### Computed band gaps across crystals that contain oxygen

The table lists the band gaps of 7 crystals that contain oxygen, calculated with WC in FLEUR MaX-R8.1. The calculations used structures that had previously been relaxed with PBEsol. Unlike the other columns, the mean atomic mass was not calculated but taken from the formula.

| crystal | band gap (eV) | mean atomic mass (u) |
|---|---|---|
| SrZrCo2O6 (P4/mmm) | 0.00 | 39.3 |
| OsO2 (rutile) | 0.00 | 74.1 |
| GaFe3O (Pm-3m) | 0.00 | 50.7 |
| WTeO6 (P4/mmm) | 0.49 | 50.9 |
| GeO2 (P4_2/mnm) | 1.53 | 34.9 |
| MgZnO2 (Fmm2) | 1.74 | 30.4 |
| Sr2TaInO6 (I4/m) | 4.20 | 56.7 |

For these crystals, knowing the mean atomic mass says little about the band gap.